I computed the Poisson's ratio, Debye temperature, lattice thermal conductivity at 300 K and longitudinal speed of sound of 9 crystals of space group P-43m at the PET-OMAD-S level with UPET, and the table below summarizes the values.

| crystal | Poisson's ratio | elastic Debye temperature (K) | lattice thermal conductivity at 300 K (W/(m K)) | longitudinal speed of sound (km/s) |
|---|---|---|---|---|
| Zn3HgTe4 | 0.318 | 189.88 | 2.70 | 3.41 |
| In4Sb3P | 0.317 | 197.86 | 7.82 | 3.64 |
| GaIn3As4 | 0.292 | 245.08 | 13.04 | 4.07 |
| In4As3P | 0.293 | 245.56 | 24.14 | 4.12 |
| In4AsP3 | 0.291 | 274.49 | 39.87 | 4.52 |
| Zn4Se3S | 0.303 | 285.98 | 15.60 | 4.50 |
| Be4Te3S | 0.230 | 362.56 | 37.95 | 5.04 |
| Al3BAs4 | 0.269 | 395.58 | 59.83 | 5.80 |
| Al3InP4 | 0.294 | 416.85 | 26.14 | 6.46 |

Of the crystals in the table, Al3InP4 has the highest longitudinal speed of sound (6.46 km/s) and Zn3HgTe4 the lowest (3.41 km/s). There is a general tendency for the Debye temperature to be higher when the longitudinal speed of sound is higher. For In4AsP3 and Zn4Se3S, the trend is reversed: In4AsP3 has the higher longitudinal speed of sound of the two (4.52 km/s and 4.50 km/s), but the Debye temperature of In4AsP3 (274.49 K) is lower than that of Zn4Se3S (285.98 K).